We start from a table of 6 crystals that contain bismuth. The columns give the formation energy and Young's modulus, which were obtained from PET-OMat-S+D3(BJ) calculations run in UPET 0.3.1. Note the difference in kind here: the mean atomic mass comes from the formula alone, not from the calculations.

| crystal | structure | mean atomic mass (u) | formation energy (eV/atom) | Young's modulus (GPa) |
|---|---|---|---|---|
| Al3GaBi2Sb2 | C2 | 102 | 0.0584 | 68 |
| BiPTe2Se | R3m | 115 | -0.0564 | 58 |
| Ga12BiSb2As3P6 | P1 | 71 | -0.2211 | 92 |
| Bi5SbTe8Se | Cm | 151 | -0.2317 | 46 |
| Bi6Te3Se4S2 | Cm | 134 | -0.3158 | 46 |
| BiSbSe2S | Cm | 104 | -0.3523 | 46 |

The formation energy ranges from -0.3523 eV/atom for BiSbSe2S up to 0.0584 eV/atom for Al3GaBi2Sb2. There is a clear tendency here: where the Young's modulus is higher, the formation energy is usually higher too. An exception appears with Ga12BiSb2As3P6 and Al3GaBi2Sb2. Although Ga12BiSb2As3P6 has the higher Young's modulus (92 GPa against 68 GPa), its formation energy of -0.2211 eV/atom is lower than the 0.0584 eV/atom of Al3GaBi2Sb2.